Calculated maximum shift of a host atom, outward shift of the neighbours and defect formation energy of point defects in crystals that contain magnesium

The following table gives calculated values of the maximum shift of a host atom, outward shift of the neighbours and defect formation energy for 9 point defects in crystals that contain magnesium. All calculations were carried out with SevenNet-l3i5 in SevenNet 0.13.0.

| crystal | crystal structure | defect | max. shift of a host atom (Å) | mean outward shift of neighbours (Å) | defect formation energy (eV) |
|---|---|---|---|---|---|
| MgCdSn2O6 | R3 | Sn vacancy (site 2 of 2), cell of 39 atoms | 0.3 | 0.234 | 9.72 |
| Mg3Zn2CdO6 | P3m1 | Mg vacancy (site 2 of 3), cell of 35 atoms | 0.3 | 0.295 | 8.03 |
| MgZn5O6 | C222 | Zn vacancy (site 2 of 3), cell of 23 atoms | 0.2 | 0.196 | 5.44 |
| Mg2SiSnN4 | C2 | Mg-on-Si antisite, cell of 32 atoms | 0.3 | 0.250 | 5.06 |
| Mg2Zn3CdO6 | Cm | O vacancy (site 6 of 6), cell of 23 atoms | 0.4 | -0.025 | 4.63 |
| Mg3ZnO4 | R-3m | Zn vacancy, cell of 31 atoms | 0.1 | 0.082 | 4.62 |
| MgZn3O4 | I-42m | O vacancy, cell of 31 atoms | 0.3 | -0.172 | 4.50 |
| CsMgCl3 | P6_3/mmc | Cs vacancy, cell of 29 atoms | 0.1 | 0.048 | 3.96 |
| Mg2SiGeO6 | R3 | Mg-on-Ge antisite, cell of 40 atoms | 0.2 | 0.116 | 1.80 |

Where the defect formation energy was higher, the outward shift of the neighbours was mostly larger too. One exception was the O vacancy in Mg2Zn3CdO6: its defect formation energy was higher than that of the Mg-on-Ge antisite in Mg2SiGeO6 (4.63 eV against 1.80 eV), yet its outward shift of the neighbours, -0.025 Å, was smaller than the 0.116 Å of the Mg-on-Ge antisite in Mg2SiGeO6. The values of the outward shift of the neighbours spanned the range between the O vacancy in MgZn3O4, with -0.172 Å, and the Mg vacancy in Mg3Zn2CdO6, with 0.295 Å.